Crystals that contain ruthenium compared by density and volume per atom

For 19 crystals that contain ruthenium, the table gives density and volume per atom. The values come from LDA calculations that I run in VASP. The column with the mean atomic mass needs no calculation beyond the formula.

```
crystal	structure	density (g/cm³)	volume per atom (Å³)	mean atomic mass (u)
Al2Ru	Fddd	6.4	13.4	52
RuP2	Pnnm	6.4	14.1	54
RuS2	Pa-3	6.4	14.2	55
AlRu	rock salt	7.3	14.7	64
RuB2	Pmmn	7.8	8.7	41
LaRu2P2	I4/mmm	8.0	16.8	81
RuSi	CsCl type	8.8	12.1	65
RuSb2	Pnnm	9.2	20.7	115
ZrRuAs	P-62m	9.3	15.8	89
VRu	CsCl type	9.8	12.8	76
Nb2Ru	Fmmm	10.0	15.8	96
NbRu	P4/mmm	10.6	15.2	97
NbRu3C	Pm-3m	10.7	12.7	82
NbRu3	P-6m2	11.6	14.1	99
RuBi	rock salt	12.9	20.0	155
Ta2Ru	antifluorite	13.8	18.6	154
TaRu	CsCl type	15.4	15.2	141
TaRu	Cmmm	15.4	15.2	141
Ta3Ru	Fm-3m	16.7	16.0	161
```

Crystals with a higher mean atomic mass mostly have a higher density as well, though not without exception. Compare RuSb2 with NbRu3C. The mean atomic mass is 115 u for RuSb2 and 82 u for NbRu3C. The density is 9.2 g/cm³ and 10.7 g/cm³. So RuSb2 has the higher mean atomic mass and yet the lower density. The atoms of RuSb2 are heavier, yet it is less dense than NbRu3C. The reason is that they take up more room, 20.7 Å³ per atom against 12.7 Å³, and density is the mean atomic mass divided by the volume per atom. Another exception comes from RuS2 and RuB2. The mean atomic mass of RuS2 is higher, at 55 u compared with 41 u for RuB2, but RuS2 still shows a density of 6.4 g/cm³, which is lower than the 7.8 g/cm³ of RuB2. Although RuS2 has heavier atoms than RuB2, it is the less dense of the two. Its volume per atom is 14.2 Å³ compared with 8.7 Å³, and that outweighs the extra mass.